In the table that follows, each of 7 crystals that contain phosphorus is listed with its Debye temperature, shear modulus, density and longitudinal speed of sound, as calculated in VASP with r2SCAN.

| crystal | structure | elastic Debye temperature (K) | shear modulus (GPa) | density (g/cm³) | longitudinal speed of sound (km/s) |
|---|---|---|---|---|---|
| ScP | rock salt | 566.84 | 70.11 | 3.343 | 7.7 |
| Y2PN | P4/mmm | 510.40 | 83.56 | 4.861 | 6.8 |
| MgSiAsP | I2_12_12_1 | 407.88 | 35.35 | 2.985 | 6.3 |
| In2PN | Pmc2_1 | 327.67 | 40.52 | 5.646 | 5.1 |
| In4SbAsP2 | Pmm2 | 257.47 | 29.33 | 5.206 | 4.3 |
| In2CdSnAs3P | Cm | 254.41 | 28.84 | 5.368 | 4.3 |
| In3SbAsP | Cm | 245.63 | 28.06 | 5.352 | 4.2 |

- The longitudinal speed of sound ranges from 4.2 km/s for In3SbAsP up to 7.7 km/s for ScP.
- The Debye temperature and the longitudinal speed of sound tend to rise together: where the Debye temperature is higher, the longitudinal speed of sound is usually higher too.
- The 4 crystals that contain indium have a mean longitudinal speed of sound of 4.5 km/s, while the others average 6.9 km/s.